The table below lists the maximum atomic spin moment and gap between filled and empty levels of 8 point defects in crystals that contain sulfur, all calculated with r2SCAN+rVV10 in VASP. The geometry of each crystal comes from an earlier relaxation with rev-vdW-DF2, which is a different method from the one used here.

```
crystal,crystal structure,defect,max. spin moment of an atom (μB),gap between filled and empty levels (eV)
SiSn2S4,P2_1/c,"Au-doped, cell of 28 atoms",0.271,0.280
PdPtSe2S2,P-1,25% Br,0.329,0.227
WMo3S8,Pmm2,"Mo-on-S antisite (site 3 of 4), cell of 24 atoms",1.882,0.203
W3MoSe3S5,Pm,"Mo-on-Se antisite (next to 1 Mo and 2 W), cell of 24 atoms",1.927,0.121
W2Se3S,P3m1,"W-on-Se antisite (site 1 of 3), cell of 24 atoms",1.412,0.000
SnSeS,P3m1,11.1% As,0.202,0.000
WS2,P6_3/mmc,"W-on-S antisite, cell of 24 atoms",1.690,0.000
MoSeS,P-6m2,"Sb-doped, +2% biaxial strain in the (0001) plane, cell of 24 atoms",0.131,0.000
```

Between the maximum atomic spin moment and the gap between filled and empty levels no clear relation can be seen in this table.